For 13 iron-doped crystals, the maximum atomic spin moment and change in volume per atom were calculated with PBEsol using VASP and are given below.

| crystal | crystal structure | defect | max. spin moment of an atom (μB) | change in volume (%) |
|---|---|---|---|---|
| InN | wurtzite | Fe-doped, cell of 36 atoms | 3.646 | -1.6 |
| Sr2TiO4 | I4/mmm | Fe-doped, cell of 35 atoms | 1.673 | -1.6 |
| NaMnSb | P4/nmm | Fe-doped, cell of 24 atoms | 3.545 | -1.5 |
| Sr2NiWO6 | I4/m | Fe-doped, cell of 40 atoms | 1.563 | -1.3 |
| SrMnSbF | P4/nmm | Fe-doped, cell of 32 atoms | 3.465 | -0.8 |
| Ba3Mn2O8 | R-3m | Fe-doped, cell of 26 atoms | 2.159 | 0.0 |
| Co23B6 | Fm-3m | Fe-doped, cell of 29 atoms | 2.737 | 0.1 |
| GaN | zinc blende | Fe-doped, cell of 32 atoms | 3.701 | 0.1 |
| MgZnO2 | Pmn2_1 | Fe-doped, +1% biaxial strain in the (001) plane, cell of 32 atoms | 3.526 | 0.1 |
| TlNi2S2 | I4/mmm | Fe-doped, cell of 25 atoms | 1.919 | 0.2 |
| Cr2CoO4 | spinel | Fe-doped, cell of 28 atoms | 3.622 | 0.4 |
| Mg2SiSnO6 | R3 | Fe-doped, cell of 40 atoms | 1.726 | 0.9 |
| SiO2 | P6_322 | Fe-doped, cell of 36 atoms | 3.132 | 1.3 |

Among these crystals, the maximum atomic spin moment of Fe-doped GaN is largest, at 3.701 μB. That of Fe-doped Sr2NiWO6 is smallest, at 1.563 μB. The data give no clear link between the maximum atomic spin moment and the change in volume per atom. The maximum atomic spin moment of Fe-doped InN, 3.646 μB, is close to that of Fe-doped GaN, 3.701 μB. Their changes in volume per atom, -1.6 % and 0.1 %, are not.